The table lists the maximum atomic spin moments of 6 crystals that contain tin, calculated with RPBE in VASP 6.6.1. The geometries used here came from an earlier relaxation with PBE. The mean atomic mass needed no calculation beyond the formula. These results did not establish that all the crystals can be made, and some of them exist only on paper.

```
crystal	mean atomic mass (u)	max. spin moment of an atom (μB)
NaFeSn (P6_3/mmc)	66	2.7
HfFe5Ge2Sn2 (Cm)	84	2.5
MnFe5Ge2Sn2 (Cm)	72	2.3
Mn3SnP (R-3m)	63	2.9
Mn3SnN (R-3m)	60	2.7
FeCu2SnS4 (I-42m)	54	3.2
```

Crystals with a higher mean atomic mass mostly had a smaller maximum atomic spin moment. This did not hold for HfFe5Ge2Sn2 and MnFe5Ge2Sn2. HfFe5Ge2Sn2 had a higher mean atomic mass (84 u, against 72 u for MnFe5Ge2Sn2), and yet its maximum atomic spin moment was larger: 2.5 μB against 2.3 μB. For maximum atomic spin moment, the extremes were FeCu2SnS4 at 3.2 μB and MnFe5Ge2Sn2 at 2.3 μB.